**Results for crystals of three elements: effective electron mass, minimum direct gap and effective hole mass**

The table below lists the effective electron mass, minimum direct gap and effective hole mass of 10 crystals of three elements, which I calculated with LAK in VASP. These values rest on structures that had already been relaxed, using PBE+D3(BJ) rather than the present method.

```json
[
  {"crystal": "WSeS (R3m)", "electron mass (mₑ)": 0.523, "minimum direct gap (eV)": 2.0, "hole mass (mₑ)": 0.64},
  {"crystal": "MoTeSe (P6_3mc)", "electron mass (mₑ)": 0.492, "minimum direct gap (eV)": 1.4, "hole mass (mₑ)": 0.99},
  {"crystal": "SiPbCl6 (C2)", "electron mass (mₑ)": 1.447, "minimum direct gap (eV)": 4.2, "hole mass (mₑ)": 2.17},
  {"crystal": "AlB7P8 (Imm2)", "electron mass (mₑ)": 0.317, "minimum direct gap (eV)": 0.8, "hole mass (mₑ)": 0.44},
  {"crystal": "ZrSn3Se8 (P-3m1)", "electron mass (mₑ)": 0.457, "minimum direct gap (eV)": 0.5, "hole mass (mₑ)": 0.31},
  {"crystal": "W3MoSe8 (P-6m2)", "electron mass (mₑ)": 0.524, "minimum direct gap (eV)": 1.4, "hole mass (mₑ)": 0.81},
  {"crystal": "MgGeO2 (P4mm)", "electron mass (mₑ)": 0.553, "minimum direct gap (eV)": 2.4, "hole mass (mₑ)": 1.26},
  {"crystal": "Sn3Se2S4 (P3m1)", "electron mass (mₑ)": 0.374, "minimum direct gap (eV)": 1.8, "hole mass (mₑ)": 0.76},
  {"crystal": "ZnSnO2 (I4mm)", "electron mass (mₑ)": 0.244, "minimum direct gap (eV)": 1.7, "hole mass (mₑ)": 0.55},
  {"crystal": "ZnSnO2 (P4mm)", "electron mass (mₑ)": 0.525, "minimum direct gap (eV)": 2.1, "hole mass (mₑ)": 0.87}
]
```

Of the crystals in the table, SiPbCl6 has the largest minimum direct gap (4.2 eV) and ZrSn3Se8 the smallest (0.5 eV). Where the effective hole mass is larger, the minimum direct gap is mostly larger as well. Not every pair fits. For MoTeSe and WSeS the effective hole mass is 0.99 mₑ and 0.64 mₑ, the minimum direct gap 1.4 eV and 2.0 eV, so MoTeSe has the smaller minimum direct gap in spite of its larger effective hole mass.